# Calculated mean nearest-neighbour distance and minimum direct gap of crystals that contain tungsten

Values of mean nearest-neighbour distance and minimum direct gap for 8 crystals that contain tungsten are given below. They were calculated with VASP 6.6.1 at the optB86b-vdW level. The mean atomic mass is not a calculated result. It follows from the formula.

\begin{tabular}{lrrrr}
\hline
crystal & structure & mean nearest-neighbour distance (Å) & minimum direct gap (eV) & mean atomic mass (u) \\
\hline
WS2 & P6\_3/mmc & 2.4152 & 1.810 & 83 \\
WO3 & ReO3 type & 1.9115 & 1.498 & 58 \\
WSeS & P-3m1 & 2.4619 & 1.679 & 98 \\
WS2 & R3m & 2.4152 & 1.888 & 83 \\
WMo3Te8 & P-6m2 & 2.7302 & 0.963 & 124 \\
W2TeSe2S & P3m1 & 2.5381 & 0.849 & 114 \\
WMoSe4 & P-3m1 & 2.5402 & 1.283 & 99 \\
Ga3In3WO12 & R3 & 1.9569 & 2.279 & 49 \\
\hline
\end{tabular}

In most cases, the crystal with the higher mean atomic mass also has the larger mean nearest-neighbour distance. Compare WO3 with Ga3In3WO12. The mean atomic mass is 58 u for WO3 and 49 u for Ga3In3WO12. The mean nearest-neighbour distance is 1.9115 Å for WO3 and 1.9569 Å for Ga3In3WO12, so WO3 has the smaller mean nearest-neighbour distance despite its higher mean atomic mass. For WMo3Te8 the mean nearest-neighbour distance is 2.7302 Å, the largest value here. For WO3 it is 1.9115 Å, the smallest value.